Calculated values of mean nearest-neighbour distance and formation energy follow for 15 crystals of space group P3m1. Method: LDA. Program: VASP 6.6.1.

| crystal | mean nearest-neighbour distance (Å) | formation energy (eV/atom) |
|---|---|---|
| Cd5HgTe6 | 2.7819 | -0.32 |
| GaIn2Sb3 | 2.7099 | -0.08 |
| Ga7InSb8 | 2.6376 | -0.10 |
| AlAgTe2 | 2.6073 | -0.18 |
| TiAl2Rh | 2.6027 | -0.39 |
| Hg3TeS2 | 2.5646 | -0.17 |
| GaIn2As3 | 2.5197 | -0.22 |
| Ga2TeSe | 2.4752 | -0.39 |
| Ga5InSbAs5 | 2.4630 | -0.22 |
| GaIn2P3 | 2.4279 | -0.25 |
| LaAgTeO | 2.3992 | -1.62 |
| Ga3As2P | 2.3840 | -0.34 |
| AlAuSeS | 2.3256 | -0.42 |
| HfSiSnC | 2.2419 | 0.36 |
| SiPbC2 | 1.9911 | 0.87 |

The formation energy ranges from -1.62 eV/atom for LaAgTeO to 0.87 eV/atom for SiPbC2. In this table the formation energy and the mean nearest-neighbour distance show no clear relation.